Calculated work function, density of states near the Fermi level, surface energy and mean nearest-neighbour distance of films that contain tantalum

Values of work function, density of states near the Fermi level, surface energy and mean nearest-neighbour distance are given for 8 films that contain tantalum. All were obtained from r2SCAN calculations performed with VASP 6.6.1.

| crystal | crystal structure | film | work function (eV) | DOS within 0.2 eV of the Fermi level (states/eV per atom) | surface energy (J/m²) | mean nearest-neighbour distance (Å) |
|---|---|---|---|---|---|---|
| HfTa2Ge6(001) | C222 | 13.7 Å | 4.272 | 0.52 | 2.03 | 2.667 |
| TiTaRu2(110) | P4/mmm | 8.7 Å | 4.607 | 0.61 | 2.39 | 2.618 |
| TiTaAl3Co(010) | Amm2 | 7.3 Å | 4.220 | 0.58 | 2.16 | 2.541 |
| TiTaSi4(110) | F222 | 6.2 Å | 4.228 | 0.57 | 2.56 | 2.437 |
| HfTaC2(11-20) | R-3m | 4.8 Å | 3.857 | 0.41 | 3.86 | 2.185 |
| TaC(001) | rock salt | 11.1 Å | 3.574 | 0.31 | 1.68 | 2.183 |
| Ta2CN(11-20) | P3m1 | 4.8 Å | 3.740 | 0.36 | 1.56 | 2.019 |
| Ta3CN2(010) | Amm2 | 4.5 Å | 4.597 | 0.96 | 3.70 | 2.003 |

Where the density of states near the Fermi level is higher, the work function is mostly larger too. TiTaAl3Co(010) departs from this tendency: its density of states near the Fermi level is higher than that of HfTa2Ge6(001) (0.58 states/eV per atom against 0.52 states/eV per atom), yet its work function is smaller (4.220 eV against 4.272 eV). The highest and lowest values of the density of states near the Fermi level are those of Ta3CN2(010) (0.96 states/eV per atom) and TaC(001) (0.31 states/eV per atom).